The band gaps given here for 12 crystals of three elements are results of HSE06@PBE calculations run in GPAW 26.7.0. The structures were not relaxed with the method used here but with r2SCAN. The mean atomic mass is given by the composition and needs no calculation.

| crystal | structure | mean atomic mass (u) | band gap (eV) |
|---|---|---|---|
| SrZnF4 | Cmc2_1 | 38.2 | 6.907 |
| Li2HCl | R-3m | 12.6 | 5.098 |
| Ta2Nb4O15 | Cm | 46.4 | 4.674 |
| TaAlO4 | Cmmm | 45.3 | 3.756 |
| Hf3GeO8 | Cmmm | 61.3 | 2.811 |
| Sr3AsBr3 | Pm-3m | 82.5 | 2.355 |
| Ca3PbSe4 | Pmmm | 80.4 | 2.329 |
| LiBiO3 | R-3c | 52.8 | 1.789 |
| HfSnS4 | I-4m2 | 70.9 | 1.678 |
| K2SnI6 | P2_1/c | 106.5 | 1.610 |
| Cd2TeSe | Cm | 107.8 | 1.164 |
| YGaP2 | P-4m2 | 55.1 | 0.987 |

In general, the mean atomic mass is lower where the band gap is larger. Sr3AsBr3 has a larger band gap than YGaP2, 2.355 eV against 0.987 eV. Its mean atomic mass is nevertheless higher, 82.5 u against 55.1 u. Of all entries, SrZnF4 has the largest band gap (6.907 eV) and YGaP2 the smallest band gap (0.987 eV).